**Surface energy, electron affinity, mean nearest-neighbour distance and minimum direct gap across films with (001) faces that contain oxygen**

Below are calculated surface energy, electron affinity, mean nearest-neighbour distance and minimum direct gap for 14 films with (001) faces that contain oxygen. Method: HSE06, program: unnamed code.

| crystal | crystal structure | film | surface energy (J/m²) | electron affinity (eV) | mean nearest-neighbour distance (Å) | minimum direct gap (eV) |
|---|---|---|---|---|---|---|
| Li2O(001) | Pnma | 11.7 Å | 0.620 | 0.844 | 1.8923 | 3.9 |
| Sr3SiO(001) | Pnma | 14.1 Å | 0.600 | 1.462 | 2.6402 | 0.4 |
| BaMoO4(001) | I4_1/a | 6.3 Å | 0.341 | 2.189 | 1.9141 | 5.7 |
| GaBiO3(001) | Pcca | 9.9 Å | 1.335 | 2.260 | 1.8864 | 2.9 |
| Ag2SO3(001) | P2_1/c | 4.7 Å | 0.207 | 2.911 | 1.7350 | 4.3 |
| TaGaO4(001) | P2/c | 12.4 Å | 1.470 | 3.302 | 1.9008 | 4.7 |
| SiO2(001) | rutile | 9.4 Å | 2.864 | 3.365 | 1.7077 | 4.5 |
| NbGaO4(001) | P2/c | 4.9 Å | 1.090 | 3.806 | 1.8456 | 4.3 |
| ZnMoO4(001) | P2/c | 9.7 Å | 0.545 | 4.241 | 1.7843 | 4.8 |
| LaBiO4(001) | C2/c | 8.3 Å | 0.957 | 4.390 | 2.1091 | 2.4 |
| Bi2SO2(001) | Pnnm | 5.7 Å | 0.774 | 4.454 | 2.2345 | 1.0 |
| ScVO4(001) | I4_1/a | 10.6 Å | 0.518 | 4.800 | 1.7727 | 4.1 |
| Ag2SeO4(001) | Fddd | 15.7 Å | 0.286 | 4.864 | 1.8509 | 2.5 |
| ZnGeO3(001) | Pnma | 10.0 Å | 1.238 | 4.917 | 1.8941 | 3.3 |

The largest electron affinity belongs to ZnGeO3(001) (4.917 eV), the smallest to Li2O(001) (0.844 eV). Electron affinity and minimum direct gap don't follow each other in any obvious way here.